### Computed values for crystals that contain tungsten: density of states near the Fermi level and Fermi velocity

For 11 crystals that contain tungsten we have calculated the density of states near the Fermi level and Fermi velocity with LDA, using GPAW, and the results are collected in the following table. Before these calculations were made, the structures were relaxed with PBEsol, a different method. One column stands apart: the mean atomic mass is fixed by the formula and is not a result of the calculations.

| crystal | DOS within 0.2 eV of the Fermi level (states/eV per atom) | mean atomic mass (u) | mean Fermi velocity (×10⁵ m/s) |
|---|---|---|---|
| WMoN2 (Imm2) | 0.521 | 77 | 5.9 |
| VWN2 (P4/mmm) | 0.804 | 66 | 4.2 |
| TaNbW2 (F-43m) | 0.667 | 160 | 7.2 |
| NiWMo (P3m1) | 1.060 | 113 | 3.5 |
| WP (WC type) | 0.379 | 107 | 6.9 |
| TiRh2W (P4/mmm) | 0.890 | 109 | 3.9 |
| WMoN2 (Pmm2) | 0.516 | 77 | 5.4 |
| AlCoCuW (P4mm) | 0.579 | 83 | 3.6 |
| RuWC (R3m) | 0.616 | 99 | 3.4 |
| TiCuAgW (P4mm) | 0.995 | 101 | 2.7 |
| TiCuPtW (P4mm) | 1.091 | 123 | 2.0 |

Crystals with a higher Fermi velocity tend to have a lower density of states near the Fermi level, though the rule is not without exceptions. One departure from the rule is found in TaNbW2, whose Fermi velocity of 7.2 ×10⁵ m/s is higher than the 5.4 ×10⁵ m/s of WMoN2 (Pmm2), while its density of states near the Fermi level of 0.667 states/eV per atom is higher than the 0.516 states/eV per atom of WMoN2 (Pmm2). The highest Fermi velocity in the table belongs to TaNbW2 (7.2 ×10⁵ m/s), the lowest to TiCuPtW (2.0 ×10⁵ m/s). Among the 3 crystals that contain copper, the mean Fermi velocity is 2.8 ×10⁵ m/s. The remaining crystals have a mean of 5.0 ×10⁵ m/s.